Using GPAW, we computed the formation energy and volume per atom of 8 crystals of space group P-43m at the PBEsol+D3 level. The results are listed in the table.

| crystal | formation energy (eV/atom) | volume per atom (Å³) |
|---|---|---|
| Mg3ZnSe4 | -1.06 | 24.46 |
| GaIn3P4 | -0.25 | 23.63 |
| Li4Mg4Bi3As | -0.54 | 23.36 |
| Ga3InP4 | -0.33 | 21.38 |
| Mg3ZnS4 | -1.32 | 21.20 |
| Li4Mg4BiAs3 | -0.68 | 20.37 |
| Ga3BN4 | -0.59 | 9.98 |
| GaB3N4 | -0.84 | 7.20 |

The formation energy does not follow the volume per atom in any clear way across the table. For the 4 crystals that contain gallium, we obtain a mean formation energy of -0.50 eV/atom, while the rest average -0.90 eV/atom. With a formation energy of -0.25 eV/atom, GaIn3P4 stands at the upper end of the range, while Mg3ZnS4, at -1.32 eV/atom, marks the lower end.